Calculations with r2SCAN+rVV10 in the unnamed plane-wave code provide the minimum direct gap, density and volume per atom of the 9 crystals of space group C2/m gathered in the table below.

```
crystal    minimum direct gap (eV)  density (g/cm³)  volume per atom (Å³)
WMoTe4                       1.099             8.51                25.696
BiI                          0.900             6.93                40.242
HfSeS                        1.103             6.71                23.869
ZrHfSe4                      0.671             6.38                25.422
PtSnS4                       1.550             5.75                21.278
Mg4HfSnO8                    3.819             5.37                11.542
YNbO4                        4.353             4.48                15.191
AlBr3                        4.252             4.12                26.876
Na2Nb4O11                    3.168             4.06                14.285
```

The density and the minimum direct gap tend to run in opposite directions: where the density is higher, the minimum direct gap is mostly smaller. The tendency does not hold everywhere. Compared with ZrHfSe4, WMoTe4 has the higher density (8.51 g/cm³ against 6.38 g/cm³) but a minimum direct gap that is larger, 1.099 eV against 0.671 eV. Grouping the crystals shows a mean minimum direct gap of 3.780 eV for the 3 that contain oxygen, set against 1.596 eV for all the others. The largest minimum direct gap in the table belongs to YNbO4 and the smallest to ZrHfSe4, the two values being 4.353 eV and 0.671 eV.